### Maximum shift of a host atom and outward shift of the neighbours of point defects in crystals that contain bismuth

The table lists the maximum shift of a host atom and outward shift of the neighbours of 20 point defects in crystals that contain bismuth. All values were calculated with PBEsol in VASP.

| crystal | crystal structure | defect | max. shift of a host atom (Å) | mean outward shift of neighbours (Å) |
|---|---|---|---|---|
| AgBiS2 | R-3m | Bi vacancy, cell of 27 atoms | 0.292 | 0.24 |
| AlPd6BBi | P-6 | Pd vacancy (10-fold site), cell of 26 atoms | 0.274 | 0.24 |
| In3BiO6 | R3 | In vacancy (site 1 of 3), cell of 29 atoms | 0.436 | 0.23 |
| Ga2InBi2Sb | P3m1 | Bi-on-In antisite, cell of 24 atoms | 0.223 | 0.17 |
| AlBiO3 | R3c | O vacancy, cell of 39 atoms | 0.396 | 0.12 |
| NaBiSeS | R3m | Bi-on-Se antisite, cell of 28 atoms | 0.279 | 0.12 |
| CsBi2 | cubic Laves | Bi vacancy, cell of 23 atoms | 0.151 | 0.11 |
| BiSb3Se6 | – | Bi-on-Sb antisite (site 1 of 3), sheet, cell of 20 atoms | 0.085 | 0.06 |
| BiSbSe3 | – | Sb vacancy, sheet, cell of 34 atoms | 0.186 | 0.04 |
| La2BiSb | R-3m | Bi-on-Sb antisite, cell of 28 atoms | 0.031 | 0.03 |
| Sc2BiClO4 | P4/mmm | Cl vacancy, cell of 31 atoms | 0.019 | 0.00 |
| SnBiSbS4 | – | Sn vacancy, sheet, cell of 27 atoms | 0.252 | 0.00 |
| CoBi | NiAs type | Co vacancy, cell of 31 atoms | 0.023 | −0.01 |
| BiSb3Te5Se | – | Bi-on-Te antisite (site 3 of 5), sheet, cell of 20 atoms | 0.056 | −0.02 |
| BiSbO4 | C2/c | Sb-on-Bi antisite, cell of 36 atoms | 0.096 | −0.02 |
| AlNi6Bi | P4/mmm | Al vacancy, cell of 31 atoms | 0.097 | −0.05 |
| BiSb3Te3Se3 | – | Se vacancy (next to 2 Bi and 4 Sb), sheet, cell of 19 atoms | 0.208 | −0.12 |
| BiSb3Te4Se2 | – | Se vacancy (next to 2 Bi and 4 Sb), sheet, cell of 19 atoms | 0.222 | −0.13 |
| BiSbTe3 | – | Te vacancy (next to 3 Bi and 3 Sb), sheet, cell of 19 atoms | 0.399 | −0.14 |
| CaHgBi | half-Heusler | Bi vacancy, cell of 23 atoms | 0.585 | −0.58 |

The table shows no clear relation between the outward shift of the neighbours and the maximum shift of a host atom.